**Computed volume per atom and transverse speed of sound for crystals that contain indium**

We used UPET 0.3.1 with PET-OMat-S+D3(BJ) to calculate the volume per atom and transverse speed of sound of 15 crystals that contain indium. The table shows the values.

| crystal | structure | volume per atom (Å³) | transverse speed of sound (km/s) |
|---|---|---|---|
| ScGaInN3 | P3m1 | 11.164 | 3.77 |
| Sc5GaInN7 | Cm | 11.221 | 4.83 |
| ScInN2 | C2 | 11.988 | 4.13 |
| Sc2Al2GaInN6 | Cm | 12.638 | 3.67 |
| YScInN3 | P3m1 | 12.739 | 4.01 |
| YScInN3 | Cmmm | 12.866 | 4.22 |
| Y2ScInN4 | Cmme | 13.245 | 4.22 |
| AlGa2In3N6 | P3m1 | 13.396 | 3.41 |
| AlGa3In4N8 | Pm | 13.405 | 3.45 |
| InBAsN | Amm2 | 19.555 | 2.03 |
| AlGaInAs3 | Cm | 24.638 | 2.56 |
| Al2GaInSb2As2 | Pm | 27.305 | 2.37 |
| In3SbAs2 | Cm | 30.666 | 1.99 |
| RbIn2AgBr8 | P-1 | 30.940 | 1.36 |
| InAlSb2 | R3m | 31.980 | 2.00 |

Sc5GaInN7 has the highest transverse speed of sound, at 4.83 km/s, and RbIn2AgBr8 the lowest, at 1.36 km/s. Crystals with a larger volume per atom mostly have a lower transverse speed of sound. The tendency does not hold for YScInN3 (Cmmm) and ScGaInN3. Although the volume per atom of YScInN3 (Cmmm) is larger (12.866 Å³ against 11.164 Å³), its transverse speed of sound is higher (4.22 km/s against 3.77 km/s). Averaged over the 7 crystals that contain scandium, the transverse speed of sound is 4.12 km/s. The other crystals average 2.40 km/s.